Using EAM in LAMMPS 22 Jul 2025, we calculated the minimum optical phonon frequency and Young's modulus of 18 crystals of space group Pm, and the results are listed below.

```
crystal,min. optical phonon at Γ (cm⁻¹),Young's modulus (GPa)
Cu4AgPt,42,81.6
AlNi2Cu3,42,85.2
Ag5Au3,55,89.1
Al2Co3Ni2Cu3,63,109.6
Fe7Ni3Pt4,73,117.8
Cu3AgPt2,64,118.3
TaCo3Ni3Mo,64,121.6
Fe2Ni5Pd4Pt,54,131.5
FeCoNiPt,52,137.5
Co10NiPd5,73,140.6
Fe4CoNi4Pt,57,142.5
Co10NiPt5,66,159.2
Fe3Co3Ni5Pt,64,159.5
Fe2Ni8PdPt,66,167.1
Co2Pd5Pt,83,172.7
Fe3Co4Pd,77,173.2
Fe9CoPdPt,91,210.2
TaW5Mo2,82,350.2
```

Crystals with a higher Young's modulus tend to have a higher minimum optical phonon frequency as well, though there are exceptions. Counterexample: Fe4CoNi4Pt, Young's modulus 142.5 GPa, minimum optical phonon frequency 57 cm⁻¹, against Fe7Ni3Pt4, Young's modulus 117.8 GPa, minimum optical phonon frequency 73 cm⁻¹. The Young's modulus is higher for Fe4CoNi4Pt, the minimum optical phonon frequency lower. A further exception is FeCoNiPt compared with Al2Co3Ni2Cu3. Its Young's modulus is higher, 137.5 GPa against 109.6 GPa, but its minimum optical phonon frequency of 52 cm⁻¹ is lower than the 63 cm⁻¹ of Al2Co3Ni2Cu3. Splitting the table, the 4 entries that contain copper come out at a mean minimum optical phonon frequency of 53 cm⁻¹, compared with 68 cm⁻¹ for the remainder.